Table of surface energy, mean nearest-neighbour distance and electron affinity, films that contain antimony

Below are surface energy, mean nearest-neighbour distance and electron affinity of 18 films that contain antimony. The values come from PBEsol calculations run in GPAW 26.7.0.

| crystal | crystal structure | film | surface energy (J/m²) | mean nearest-neighbour distance (Å) | electron affinity (eV) |
|---|---|---|---|---|---|
| AlInSbP(11-20) | R3m | 10.7 Å | 0.6 | 2.469 | 4.3 |
| AlGa2Sb2As(11-20) | P3m1 | 6.4 Å | 0.6 | 2.554 | 4.8 |
| GaIn2SbAs2(100) | Imm2 | 6.5 Å | 0.6 | 2.556 | 4.6 |
| AlBSbN(11-20) | P3m1 | 5.1 Å | 0.6 | 1.757 | 4.4 |
| In3SbAsP(010) | Cm | 6.5 Å | 0.6 | 2.601 | 4.6 |
| Ga2In2SbAs3(010) | Cm | 6.3 Å | 0.6 | 2.535 | 4.7 |
| AlIn2Sb2P(010) | Imm2 | 8.8 Å | 0.6 | 2.612 | 4.2 |
| Ga3Sb2As(11-20) | P3m1 | 8.5 Å | 0.5 | 2.546 | 4.0 |
| Ga4SbAs3(010) | Cm | 10.2 Å | 0.5 | 2.469 | 4.0 |
| Ga3SbAs2(010) | Cc | 7.1 Å | 0.5 | 2.459 | 4.0 |
| AlGa3Sb4(11-20) | P3m1 | 10.8 Å | 0.5 | 2.632 | 3.9 |
| GaIn2Sb3(11-20) | P3m1 | 6.8 Å | 0.5 | 2.732 | 4.5 |
| ZnSnSb2(110) | I-42d | 4.5 Å | 0.5 | 2.650 | 4.3 |
| InSb(110) | zinc blende | 11.6 Å | 0.5 | 2.803 | 4.0 |
| In3Sb2As(010) | Imm2 | 13.5 Å | 0.4 | 2.694 | 4.3 |
| GaIn3Sb2As2(010) | Cm | 4.4 Å | 0.4 | 2.566 | 3.7 |
| BiSbTe2Se(010) | Cm | 8.5 Å | 0.4 | 2.760 | 4.3 |
| In2SbP(11-20) | R3m | 4.4 Å | 0.4 | 2.566 | 3.6 |

Surface energy and electron affinity tend to rise together: where surface energy is higher, electron affinity is usually larger. Compare AlIn2Sb2P(010) and GaIn2Sb3(11-20): surface energy is 0.6 J/m² and 0.5 J/m², electron affinity is 4.2 eV and 4.5 eV. So AlIn2Sb2P(010) has the higher surface energy but the smaller electron affinity.

AlGa3Sb4(11-20) is also an exception: it has the higher surface energy (0.5 J/m² against 0.4 J/m² for In3Sb2As(010)), yet its electron affinity is smaller, at 3.9 eV against 4.3 eV. The largest electron affinity in the table belongs to AlGa2Sb2As(11-20) (4.8 eV), the smallest to In2SbP(11-20) (3.6 eV).